Volume per atom, band gap and density of crystals that contain magnesium

Calculations with LDA+U in Quantum ESPRESSO were carried out for 13 crystals that contain magnesium, and the resulting volume per atom, band gap and density are collected in the table. No calculation is needed for the mean atomic mass, which is fixed by the formula of each crystal.

| crystal | structure | volume per atom (Å³) | band gap (eV) | density (g/cm³) | mean atomic mass (u) |
|---|---|---|---|---|---|
| MgZnO2 | R-3m | 9.21 | 3.087 | 5.48 | 30 |
| MgZnO2 | Pmmn | 9.22 | 2.918 | 5.48 | 30 |
| MgZnO2 | P4/mmm | 9.24 | 2.233 | 5.47 | 30 |
| MgZn3O4 | Pm | 11.49 | 1.807 | 5.14 | 36 |
| MgZn3Se4 | P3m1 | 22.55 | 1.461 | 4.94 | 67 |
| Mg5HgO6 | P-6m2 | 11.98 | 0.000 | 4.83 | 35 |
| MgZnTe2 | P6_3mc | 29.67 | 1.342 | 4.83 | 86 |
| Mg3ZnO4 | Pm-3m | 9.13 | 2.807 | 4.60 | 25 |
| MgZnO2 | P3m1 | 11.45 | 2.208 | 4.41 | 30 |
| MgZnSe2 | P6_3mc | 23.47 | 1.654 | 4.38 | 62 |
| MgZnAl4O8 | F-43m | 9.25 | 4.819 | 4.18 | 23 |
| Mg2SiO4 | spinel | 9.12 | 5.309 | 3.66 | 20 |
| MgAl2O4 | spinel | 9.27 | 5.486 | 3.64 | 20 |

- The largest band gap in the table is found for MgAl2O4 (5.486 eV), and the smallest band gap for Mg5HgO6 (0.000 eV).
- Where a crystal has a higher mean atomic mass than another, its band gap is in most cases smaller.
- An exception is found for MgZnO2 (R-3m) and Mg3ZnO4: MgZnO2 (R-3m) has the higher mean atomic mass of the two (30 u against 25 u), yet its band gap is larger (3.087 eV against 2.807 eV).
- When only the 10 crystals that contain oxygen are considered, the mean band gap is 3.067 eV. The rest average 1.486 eV.